For 12 crystals that contain palladium, the table gives the volume per atom and formation energy as calculated with r2SCAN+rVV10. The calculations were run in VASP.

| crystal | structure | volume per atom (Å³) | formation energy (eV/atom) |
|---|---|---|---|
| Mg4Pd | Ccce | 21.592 | -0.14 |
| PdSb4 | Ccce | 24.987 | -0.02 |
| ZrPd4Te5Se5 | P3m1 | 23.406 | -0.46 |
| HfPd4Te5Se5 | P3m1 | 23.478 | -0.44 |
| PdIClO8 | R3 | 14.110 | -0.01 |
| PdPtS2 | I4_122 | 18.554 | -0.54 |
| NiPdRuSi6 | P3m1 | 14.525 | -0.28 |
| LaPd2Ge2 | I4/mmm | 19.313 | -0.90 |
| Y3Al3NiPd2 | P-6 | 19.162 | -0.80 |
| YAlPd | P-62m | 19.744 | -0.91 |
| PdS2 | Pbca | 19.063 | -0.42 |
| Ag3Pd | Cu3Au type | 16.390 | -0.07 |

The highest formation energy in the table belongs to PdIClO8 (-0.01 eV/atom), and the lowest to YAlPd (-0.91 eV/atom). The values in the table do not show any clear tendency linking the formation energy with the volume per atom.